## Films with (110) faces that contain tellurium: electron affinity, band gap and ionisation energy

The table lists electron affinity, band gap and ionisation energy for 18 films with (110) faces that contain tellurium. All values were calculated with HSE06@PBE in GPAW 26.7.0. The structures used here come from an earlier relaxation with PBE.

```
crystal,crystal structure,film,electron affinity (eV),band gap (eV),ionisation energy (eV)
Si5Te2S8(110),–,"10 Å, Te at the surface",3.85,2.5,6.346
LiInTe2(110),I-42d,13.8 Å,3.76,2.3,6.074
Cd2TeS(110),–,"9 Å, S at the surface",4.41,1.6,5.972
Cd5Te3S2(110),–,"12 Å, S at the surface",4.44,1.4,5.847
Cd5Te3Se2(110),–,"12 Å, Se at the surface",4.26,1.6,5.832
Cd3TeSe2(110),–,"13 Å, Te at the surface",4.20,1.5,5.738
AgInTe2(110),I-42d,7.0 Å,4.03,1.7,5.736
Cd2TeSe(110),–,"9 Å, Te at the surface",3.86,1.9,5.714
CdTe(110),zinc blende,14.0 Å,3.93,1.8,5.699
Li2Te(110),antifluorite,11.5 Å,2.25,3.3,5.581
Cd7Te2S5(110),–,"15 Å, Te at the surface",4.13,1.3,5.454
ZrGeTe4(110),Cmc2_1,3.8 Å,3.45,2.0,5.440
HgTe(110),–,"14 Å, Te at the surface",4.56,0.7,5.292
Na2Te(110),antifluorite,12.9 Å,2.48,2.7,5.151
HfGeTe4(110),Cmc2_1,11.5 Å,4.10,1.0,5.063
CsKTe3(110),Cmc2_1,6.9 Å,2.95,1.8,4.767
SnTe(110),rock salt,13.6 Å,3.85,0.8,4.630
Pb2TeS(110),P4/mmm,9.5 Å,4.00,0.6,4.612
```

- Li2Te(110) has the largest band gap, at 3.3 eV. Pb2TeS(110) has the smallest, at 0.6 eV.
- Sort the crystals by electron affinity. The band gap then mostly falls along the list. So a larger electron affinity tends to go with a smaller band gap.
- Compare Cd2TeS(110) with Pb2TeS(110). Cd2TeS(110) has the larger electron affinity: 4.41 eV against 4.00 eV. Its band gap is larger, though: 1.6 eV against 0.6 eV.
- Cd5Te3Se2(110) and SnTe(110) are another exception. The electron affinity of Cd5Te3Se2(110) is larger, 4.26 eV against 3.85 eV. Yet its band gap is larger: 1.6 eV against 0.8 eV.
- Compare CdTe(110) and Pb2TeS(110). The electron affinity is almost equal (3.93 eV, 4.00 eV). The band gap is not (1.8 eV, 0.6 eV).